Calculations with PBEsol in the unnamed code gave the density and minimum direct gap of 11 crystals of three elements, which are collected in the table.

| crystal | structure | density (g/cm³) | minimum direct gap (eV) |
|---|---|---|---|
| Cs5RbCl6 | P-3m1 | 3.333 | 4.9 |
| Ca2GeO4 | I4/mmm | 4.428 | 3.8 |
| ScSbO4 | I-4 | 2.414 | 3.7 |
| Mg3ZnO4 | Cmmm | 4.447 | 3.4 |
| GeSb2O6 | R3 | 5.640 | 1.9 |
| RbLuTe2 | I4/mcm | 5.795 | 1.6 |
| BaCu2O2 | I4_1/amd | 6.146 | 1.2 |
| BaNiO3 | P6_3mc | 6.256 | 1.2 |
| Rb5AgTe3 | P-62m | 3.579 | 1.1 |
| Hg2TeSe | P2 | 9.140 | 0.5 |
| Cd3Te2Se | I-4m2 | 5.796 | 0.5 |

The density ranges from 2.414 g/cm³ for ScSbO4 to 9.140 g/cm³ for Hg2TeSe. A higher density mostly goes together with a smaller minimum direct gap in this table. An exception is found in GeSb2O6 and Rb5AgTe3: the density of GeSb2O6 is higher (5.640 g/cm³ against 3.579 g/cm³), but its minimum direct gap of 1.9 eV is larger than the 1.1 eV of Rb5AgTe3. BaNiO3 and Cd3Te2Se form a further pair that does not follow the tendency. For BaNiO3 the density is 6.256 g/cm³ and for Cd3Te2Se it is 5.796 g/cm³, so the density of BaNiO3 is higher. The minimum direct gap of BaNiO3, 1.2 eV, is still larger than that of Cd3Te2Se, 0.5 eV.